### Calculated distance to the site's neighbours and change in volume per atom of point defects in crystals that contain gallium

Values of distance to the site's neighbours and change in volume per atom for 12 point defects in crystals that contain gallium are given below. They were calculated with UPET at the PET-OMat-S level.

| crystal | crystal structure | defect | mean distance to neighbours (Å) | change in volume (%) |
|---|---|---|---|---|
| Th2Ga | I4/mcm | Si-doped, cell of 24 atoms | 3.1112 | −0.148 |
| GaIn5SbP5 | P3m1 | 5% Se | 2.7561 | 0.957 |
| AlGa4InAs6 | Cm | Sn-doped, cell of 36 atoms | 2.6308 | 1.537 |
| AlGa3In2As6 | Pm | Cd-doped, cell of 24 atoms | 2.6154 | 1.653 |
| Ga3InP4 | R3m | Sb-doped, cell of 32 atoms | 2.5921 | 2.387 |
| GaAlP2 | R3m | Cd-doped, cell of 32 atoms | 2.5164 | 1.503 |
| Al2Ga3As5 | R3m | P-doped, cell of 30 atoms | 2.4127 | −0.876 |
| GaIn7N8 | P3m1 | 14.3% Pb | 2.2951 | 2.867 |
| Ga3InN4 | Amm2 | 16.7% Pb, −0.5% biaxial strain in the (010) plane | 2.2231 | 4.002 |
| GaIn2N3 | P3m1 | Zn-doped, cell of 36 atoms | 2.1448 | 0.130 |
| Al2Ga2As3P | P-4m2 | C-doped, cell of 32 atoms | 2.0323 | −3.478 |
| AlGa5N6 | R3 | 10% Fe | 2.0007 | 0.314 |

The largest distance to the site's neighbours is found for Si-doped Th2Ga, with 3.1112 Å. The smallest is found for AlGa5N6 with 10% Fe, with 2.0007 Å. Knowing the change in volume per atom of a crystal here says little about its distance to the site's neighbours. The 4 crystals that contain nitrogen have a mean distance to the site's neighbours of 2.1659 Å. The others have a mean of 2.5834 Å.